For 7 crystals of space group P4_12_12, the mean nearest-neighbour distance, lattice parameter c and Debye temperature were calculated with PBEsol, using VASP, and are collected in the table that follows.

| crystal | mean nearest-neighbour distance (Å) | c (Å) | elastic Debye temperature (K) |
|---|---|---|---|
| CO2 | 1.3742 | 5.5958 | 1085.92 |
| LiAlO2 | 1.8071 | 6.2647 | 662.02 |
| SiO2 | 1.6200 | 7.0362 | 545.52 |
| SiS2 | 2.1215 | 7.9137 | 350.74 |
| GeO2 | 1.7529 | 7.1855 | 326.18 |
| LiInO2 | 1.9675 | 6.6205 | 302.44 |
| SiSe2 | 2.2763 | 8.3807 | 225.26 |

The lattice parameter c and the Debye temperature tend to move in opposite directions: where the lattice parameter c is larger, the Debye temperature is mostly lower. The tendency does not hold in every case. Compare SiS2 and LiInO2: the former has the larger lattice parameter c (7.9137 Å against 6.6205 Å), but its Debye temperature is higher (350.74 K against 302.44 K). The series SiO2 545.52 K, SiS2 350.74 K, SiSe2 225.26 K differs only in one element, taken from successive rows of the same group. Along it, the Debye temperature decreases throughout. The Debye temperature is highest for CO2, which reaches 1085.92 K, and lowest for SiSe2, which has 225.26 K.